The following table summarises the shear modulus, Debye temperature and mean nearest-neighbour distance obtained so far for 10 crystals of space group P6_3mc. Every value comes from a calculation with PET-OMAD-S, run in UPET.

```json
[
  {"crystal": "Mg2Pt3O8", "shear modulus (GPa)": 58, "elastic Debye temperature (K)": 386.43, "mean nearest-neighbour distance (Å)": 2.00},
  {"crystal": "VGaC2", "shear modulus (GPa)": 56, "elastic Debye temperature (K)": 489.20, "mean nearest-neighbour distance (Å)": 1.90},
  {"crystal": "Mg2Pd3O8", "shear modulus (GPa)": 53, "elastic Debye temperature (K)": 453.94, "mean nearest-neighbour distance (Å)": 1.98},
  {"crystal": "LaCdGe", "shear modulus (GPa)": 37, "elastic Debye temperature (K)": 256.83, "mean nearest-neighbour distance (Å)": 2.82},
  {"crystal": "LiLaGe", "shear modulus (GPa)": 30, "elastic Debye temperature (K)": 277.39, "mean nearest-neighbour distance (Å)": 2.82},
  {"crystal": "CsSnP", "shear modulus (GPa)": 17, "elastic Debye temperature (K)": 194.81, "mean nearest-neighbour distance (Å)": 2.90},
  {"crystal": "NaSnAs", "shear modulus (GPa)": 16, "elastic Debye temperature (K)": 208.76, "mean nearest-neighbour distance (Å)": 2.81},
  {"crystal": "KGeSb", "shear modulus (GPa)": 16, "elastic Debye temperature (K)": 203.53, "mean nearest-neighbour distance (Å)": 2.95},
  {"crystal": "MgHgS2", "shear modulus (GPa)": 15, "elastic Debye temperature (K)": 203.13, "mean nearest-neighbour distance (Å)": 2.47},
  {"crystal": "KSnBi", "shear modulus (GPa)": 11, "elastic Debye temperature (K)": 141.31, "mean nearest-neighbour distance (Å)": 3.18}
]
```

Among these crystals, KSnBi has the largest mean nearest-neighbour distance, at 3.18 Å, while VGaC2 has the smallest, at 1.90 Å. Looking across the table, the Debye temperature and the mean nearest-neighbour distance mostly move in opposite directions, so that a higher Debye temperature usually comes with a smaller mean nearest-neighbour distance. Against this trend, LaCdGe combines a higher Debye temperature than MgHgS2 (256.83 K versus 203.13 K) with a mean nearest-neighbour distance that is larger (2.82 Å versus 2.47 Å).